This table holds lattice parameter c, band gap and formation energy of 6 crystals of space group I4/mmm that contain bromine, each computed with rev-vdW-DF2 using CP2K.

| crystal | c (Å) | band gap (eV) | formation energy (eV/atom) |
|---|---|---|---|
| Na2PdI2Br4 | 8.766 | 0.000 | −0.97 |
| Cs2PdI2Br4 | 9.014 | 0.148 | −1.30 |
| Cs2CdSnBr2Cl4 | 11.438 | 1.573 | −1.61 |
| Cs2GeSnBr2Cl4 | 11.454 | 0.678 | −1.54 |
| Cs2SnPbBr2Cl4 | 11.900 | 1.177 | −1.61 |
| Cs2BaSnBr2Cl4 | 12.269 | 3.261 | −1.96 |

Where the band gap is larger, the formation energy is lower in most cases. Na2PdI2Br4 has the highest formation energy (−0.97 eV/atom), Cs2BaSnBr2Cl4 the lowest (−1.96 eV/atom).